### Point defects in crystals that contain bismuth, computed gap between filled and empty levels and maximum atomic spin moment

Below are 8 point defects in crystals that contain bismuth. For each, gap between filled and empty levels and maximum atomic spin moment were calculated with r2SCAN+D3(BJ)-ATM, using the unnamed plane-wave code.

```json
[
  {"crystal": "InBi3Se6", "crystal structure": "Cm", "defect": "Hf-doped, cell of 30 atoms", "gap between filled and empty levels (eV)": 0.00, "max. spin moment of an atom (μB)": 0.11},
  {"crystal": "SrBi2O6", "crystal structure": "P-31m", "defect": "Ge-doped, cell of 27 atoms", "gap between filled and empty levels (eV)": 0.00, "max. spin moment of an atom (μB)": 0.15},
  {"crystal": "Al4Bi2O9", "crystal structure": "Pbam", "defect": "Ge-doped, cell of 30 atoms", "gap between filled and empty levels (eV)": 1.22, "max. spin moment of an atom (μB)": 0.17},
  {"crystal": "Bi2SiO5", "crystal structure": "Cmc2_1", "defect": "Sb-doped, cell of 32 atoms", "gap between filled and empty levels (eV)": 0.62, "max. spin moment of an atom (μB)": 0.19},
  {"crystal": "BiAs2S4", "crystal structure": "P1", "defect": "Te-doped, cell of 28 atoms", "gap between filled and empty levels (eV)": 0.43, "max. spin moment of an atom (μB)": 0.25},
  {"crystal": "LaBiTe2O", "crystal structure": "P4/nmm", "defect": "As-doped, cell of 30 atoms", "gap between filled and empty levels (eV)": 0.05, "max. spin moment of an atom (μB)": 0.37},
  {"crystal": "BiVO4", "crystal structure": "I4_1/amd", "defect": "P-doped, cell of 36 atoms", "gap between filled and empty levels (eV)": 1.00, "max. spin moment of an atom (μB)": 0.43},
  {"crystal": "LiRuBi2O6", "crystal structure": "P2_1/c", "defect": "O vacancy (4-fold site), cell of 39 atoms", "gap between filled and empty levels (eV)": 0.00, "max. spin moment of an atom (μB)": 1.60}
]
```

In this table, the maximum atomic spin moment does not follow the gap between filled and empty levels in any clear way. The maximum atomic spin moment is largest for the O vacancy in LiRuBi2O6 (1.60 μB) and smallest for Hf-doped InBi3Se6 (0.11 μB).